## Crystals that contain nitrogen, calculated volume per atom and Young's modulus

Listed are 14 crystals that contain nitrogen with their volume per atom and Young's modulus, all computed at the PBE level in the unnamed code.

```
crystal,structure,volume per atom (Å³),Young's modulus (GPa)
Y2ScGaN4,I4/mmm,13.1,262.8
Ti3Sn3N8,P-6,15.6,86.5
ScAlGa2N4,Pm,12.2,202.1
Hf3Sn3N8,P-6,17.2,69.8
Zr3HfNb2C3N3,P31m,12.0,371.3
WMoN2,P6_3/mmc,10.2,516.3
GaIn2N3,Cmc2_1,14.5,166.6
Al2GaIn3N6,C2/m,10.9,279.7
Y2ScInN4,I4/mmm,13.6,269.5
TaVN2,Imm2,9.9,569.1
BN,wurtzite,6.0,853.2
Sc2AlN3,I4/mmm,10.6,370.6
TaNb2N3,R32,10.9,541.9
SiGe3Sn2N8,Pm,13.6,147.9
```

A larger volume per atom tends to go with a lower Young's modulus. The tendency fails for Y2ScInN4 compared with ScAlGa2N4: volume per atom 13.6 Å³ against 12.2 Å³, yet Young's modulus 269.5 GPa against 202.1 GPa, so its Young's modulus is higher despite its larger volume per atom. Hf3Sn3N8 has the largest volume per atom in the table (17.2 Å³), BN the smallest volume per atom (6.0 Å³). The 3 crystals that contain tin have a mean volume per atom of 15.5 Å³, the others one of 11.3 Å³.